# Band gap and electron affinity of films with (010) faces

For 12 films with (010) faces we calculated the band gap and electron affinity with PBE, using GPAW, and collected the results in the table below.

```
crystal         crystal structure    film  band gap (eV)  electron affinity (eV)
Al3SbAsP(010)                Imm2   8.2 Å            0.7                     4.2
Cs2CuAgO2(010)               C2/m   5.9 Å            0.9                     1.3
Ga3InAs4(010)                  Cm  10.4 Å            0.9                     4.1
ZnAs(010)                    Pbca   7.3 Å            1.1                     3.8
Al3AsP2(010)                 Imm2  11.7 Å            1.1                     4.4
Al3Ga2Sb5(010)                 Cm   4.4 Å            1.2                     3.8
BiSeCl(010)                  Pnma   6.2 Å            1.5                     4.3
HfSn3O8(010)                 Cmmm   6.9 Å            1.7                     5.9
Na2S(010)                    Pnma   8.6 Å            1.9                     2.1
MgZnO2(010)                    Cm   8.3 Å            2.1                     3.7
Al2O3(010)                   Pnnm  14.6 Å            3.2                     4.2
BaCl2(010)                   Pnma   4.7 Å            5.7                     2.1
```

Within this set, there is no clear link between electron affinity and band gap.